For 10 crystals that contain phosphorus, the density and volume per atom were calculated with BLYP in VASP 6.6.1, and the results are collected in the following table. The mean atomic mass is included for comparison. It is obtained from the formula rather than from the calculations.

```
crystal            density (g/cm³)  mean atomic mass (u)  volume per atom (Å³)
InP (rock salt)                5.3                  72.9                  23.0
InP (zinc blende)              4.3                  72.9                  28.0
SrMn2P2 (P-3m1)                4.4                  51.9                  19.4
GaP (wurtzite)                 3.8                  50.3                  22.0
GaP (zinc blende)              3.8                  50.3                  22.0
Ca3AsP (Pm-3m)                 2.4                  45.2                  31.4
AlP (zinc blende)              2.2                  29.0                  21.5
AlP (CsCl type)                2.9                  29.0                  16.5
BP (zinc blende)               2.9                  20.9                  12.1
BPO4 (I-4)                     2.6                  17.6                  11.3
```

As a rule, though not without exceptions, the crystals with the higher mean atomic masses are also those with the larger volumes per atom. The tendency does not hold for SrMn2P2 and Ca3AsP. Here SrMn2P2 has the higher mean atomic mass (51.9 u, against 45.2 u for Ca3AsP), but its volume per atom, 19.4 Å³, is smaller than the 31.4 Å³ found for Ca3AsP. The volume per atom ranges from 11.3 Å³ for BPO4 to 31.4 Å³ for Ca3AsP.